**Computed maximum gap near the Fermi level, distance to the site's neighbours and change in volume per atom for point defects in crystals that contain sulfur**

We collect here the maximum gap near the Fermi level, distance to the site's neighbours and change in volume per atom of 16 point defects in crystals that contain sulfur. rev-vdW-DF2 calculations in VASP provide every value.

| crystal | crystal structure | defect | max. gap near the Fermi level (eV) | mean distance to neighbours (Å) | change in volume (%) |
|---|---|---|---|---|---|
| SnS2 | CdI2 type | Br-doped, cell of 27 atoms | 1.14 | 2.88 | 2.550 |
| HgS | P3_221 | 16.7% Cd | 1.10 | 2.55 | −1.229 |
| Zr2HfS6 | P-3m1 | Bi-doped, cell of 36 atoms | 0.71 | 2.70 | 1.445 |
| Sb4Se3S3 | Pm | 8.33% As | 0.69 | 2.75 | −0.353 |
| Ga2SeS | R3m | P-doped, cell of 28 atoms | 0.67 | 2.35 | −1.031 |
| ZnPbS2 | P6_3mc | Bi-doped, cell of 32 atoms | 0.64 | 2.66 | −0.745 |
| Mo2Se3S | P3m1 | Sb-doped, cell of 24 atoms | 0.54 | 2.77 | 0.805 |
| WMo3Se7S | P3m1 | Ta-doped, cell of 36 atoms | 0.52 | 2.52 | 0.405 |
| ZrHf4S10 | C2/m | 5% As | 0.46 | 2.69 | −0.577 |
| Se5S | P1 | 4% Sb | 0.41 | 2.68 | 0.117 |
| GeSb2S4 | R3m | Mg-doped, cell of 28 atoms | 0.39 | 2.66 | −1.950 |
| WSeS | P3m1 | 25% As | 0.37 | 2.62 | −1.168 |
| NbInTl4S6 | Cm | 16.7% P | 0.35 | 2.41 | −0.889 |
| W2Mo2Se7S | P3m1 | Ta-doped, cell of 36 atoms | 0.32 | 2.58 | 0.491 |
| Mo4Te5S3 | Cm | I-doped, cell of 24 atoms | 0.30 | 2.80 | 2.441 |
| PtSnS4 | P3m1 | Bi-doped, cell of 24 atoms | 0.29 | 2.71 | 3.159 |

The distance to the site's neighbours and the change in volume per atom mostly rise together in this table. One exception involves Mg-doped GeSb2S4 and Ta-doped WMo3Se7S. Although Mg-doped GeSb2S4 has the larger distance to the site's neighbours, with 2.66 Å against 2.52 Å, its change in volume per atom of −1.950 % is smaller than that of Ta-doped WMo3Se7S, 0.405 %. With almost equal distance to the site's neighbours (2.68 Å for Se5S with 4% Sb, 2.66 Å for Mg-doped GeSb2S4), the two crystals still reach quite different values of change in volume per atom, 0.117 % and −1.950 %. Of all entries, Br-doped SnS2 shows the largest distance to the site's neighbours (2.88 Å), while P-doped Ga2SeS shows the smallest (2.35 Å).